Crystals that contain oxygen compared by density and volume per atom

None of the values below were measured. The density and volume per atom of these 9 crystals that contain oxygen were calculated with PET-OMAD-S in UPET. Mean atomic mass comes straight from the formula rather than from the calculations.

```
crystal,structure,density (g/cm³),volume per atom (Å³),mean atomic mass (u)
Si3GeO8,C2,2.7,14.73,24
MgV2O6,C2/m,3.1,13.11,25
K2O,antifluorite,2.5,21.16,31
ZrMoO4F2,Pmmm,3.8,15.71,36
Li2TaAsO6,P4/m,5.9,10.32,37
ZrHfTi2O8,C222,5.4,12.64,41
Li2TaO2,P-3m1,8.5,8.87,45
Ba2Nb2O7,C2/m,4.3,20.11,52
Nb2Pb2O7,Fd-3m,7.7,13.91,65
```

K2O tops the list for volume per atom with 21.16 Å³, while Li2TaO2 comes last with 8.87 Å³. Where the volume per atom is larger, the density is mostly lower. Not every pair fits. With a volume per atom of 20.11 Å³, Ba2Nb2O7 is ahead of Si3GeO8 at 14.73 Å³, but its density of 4.3 g/cm³ is higher than the 2.7 g/cm³ of Si3GeO8. Why would Ba2Nb2O7 be denser than Si3GeO8 when its atoms take up more space? Its mean atomic mass is 52 u, against 24 u for Si3GeO8, and that accounts for the difference.